### Electron affinity, minimum direct gap and ionisation energy in a set of films that contain sulfur

The table lists 11 films that contain sulfur. For each, it gives the electron affinity, minimum direct gap and ionisation energy. All values were calculated with PBE0@PBE in GPAW. These calculations used fixed structures. They had been relaxed earlier with PBEsol.

| crystal | crystal structure | film | electron affinity (eV) | minimum direct gap (eV) | ionisation energy (eV) |
|---|---|---|---|---|---|
| PtSnS4(110) | Imma | 5.1 Å | 5.008 | 1.689 | 6.64 |
| Ca2ZrSnS6(010) | P2_1/c | 7.0 Å | 3.982 | 2.955 | 6.87 |
| In2S3(0001) | R-3c | 5.9 Å | 3.880 | 2.998 | 6.86 |
| BaAg2S2(11-20) | P-3m1 | 4.3 Å | 1.962 | 3.041 | 5.00 |
| NaS(10-10) | P-62m | 4.4 Å | 1.442 | 3.076 | 4.46 |
| Zn2SeS(10-10) | P6_3mc | 10.1 Å | 3.169 | 3.455 | 6.62 |
| Li2Ga2SeS3(11-20) | – | 8 Å, Se at the surface | 3.322 | 3.772 | 7.09 |
| Zn3SeS2(11-20) | P3m1 | 7.7 Å | 2.936 | 4.143 | 7.08 |
| ZnS(110) | zinc blende | 5.7 Å | 3.052 | 4.398 | 7.21 |
| CaSO4(110) | F-43m | 9.0 Å | 1.835 | 6.558 | 8.38 |
| RbSO2F(001) | P2_1/m | 6.8 Å | 0.913 | 6.866 | 7.77 |

Among these crystals, PtSnS4(110) has the largest electron affinity. RbSO2F(001) has the smallest one. There is an inverse trend here. Where the minimum direct gap is larger, the electron affinity is mostly smaller.

ZnS(110) and NaS(10-10) break this trend. ZnS(110) has the larger minimum direct gap of the two, 4.398 eV against 3.076 eV. Yet its electron affinity is larger: 3.052 eV against 1.442 eV. In2S3(0001) and BaAg2S2(11-20) are close in minimum direct gap, with 2.998 eV and 3.041 eV. They differ clearly in electron affinity. The values are 3.880 eV and 1.962 eV.